**Crystals that contain antimony and their calculated density, effective electron mass and volume per atom**

We consider 11 crystals that contain antimony. Their density, effective electron mass and volume per atom, given in the table, are results of r2SCAN+D3(BJ) calculations carried out in VASP. The column of mean atomic masses is derived from the formulas and not from the calculations.

| crystal | structure | density (g/cm³) | electron mass (mₑ) | volume per atom (Å³) | mean atomic mass (u) |
|---|---|---|---|---|---|
| Bi3SbTe3SeS2 | Cm | 6.9 | 0.2 | 30.5 | 127.46 |
| Sb4Te5Se | Cm | 6.3 | 0.1 | 31.8 | 120.40 |
| Sb2Te2S | Cm | 5.7 | 0.2 | 30.7 | 106.16 |
| In2Sb2SeS | Pm | 5.1 | 0.5 | 31.9 | 97.37 |
| InSbS | Pm | 4.8 | 0.3 | 30.8 | 89.55 |
| AuSbP2Se6 | C2 | 5.6 | 0.7 | 25.5 | 85.45 |
| InBi2SbS6 | Cm | 5.7 | 0.3 | 24.7 | 84.69 |
| BiSbS4 | Cm | 5.3 | 0.5 | 23.8 | 76.50 |
| Sb2S3 | C2/m | 4.4 | 0.4 | 25.4 | 67.94 |
| Si2Sb2TeS5 | P1 | 3.9 | 0.6 | 25.0 | 58.76 |
| Sb2O3 | Fd-3m | 5.7 | 0.6 | 16.9 | 58.30 |

A larger effective electron mass is generally accompanied by a lower mean atomic mass in this table. One exception is In2Sb2SeS. Its effective electron mass of 0.5 mₑ exceeds the 0.3 mₑ of InBi2SbS6, while its mean atomic mass, at 97.37 u, is higher than that of InBi2SbS6, at 84.69 u. Among these crystals, AuSbP2Se6 has the largest effective electron mass and Sb4Te5Se the smallest. The 4 crystals that contain tellurium have a mean effective electron mass of 0.3 mₑ, the others one of 0.5 mₑ.